Band gaps of crystals of two elements

We calculate the band gaps of 11 crystals of two elements with G0W0@PBE, running VASP, and collect the results in this table. The calculations start from structures already relaxed with r2SCAN+D3(BJ). The mean atomic mass column needs only the formula of each crystal, not a calculation.

| crystal | structure | mean atomic mass (u) | band gap (eV) |
|---|---|---|---|
| HgI2 | Cmc2_1 | 151 | 3.230 |
| PI3 | P6_3 | 103 | 3.245 |
| Bi2S3 | C2/m | 103 | 1.149 |
| InSe | C2/m | 97 | 1.569 |
| CuI | P-3m1 | 95 | 2.627 |
| PBr3 | P6_3 | 68 | 4.872 |
| HfCl4 | P2/c | 64 | 6.426 |
| SnCl4 | P2/c | 52 | 4.602 |
| ZrCl4 | P2/c | 47 | 5.922 |
| LiCl | rock salt | 21 | 9.168 |
| H2S | P4_2nm | 11 | 6.877 |

- The table's largest band gap belongs to LiCl (9.168 eV), its smallest to Bi2S3 (1.149 eV).
- Crystals with a larger band gap mostly have a lower mean atomic mass.
- Compare HgI2 with InSe: HgI2 has a larger band gap (3.230 eV against 1.569 eV), and still its mean atomic mass is higher (151 u against 97 u).
- The mean band gap is 6.529 eV among the 4 crystals that contain chlorine and 3.367 eV among the others.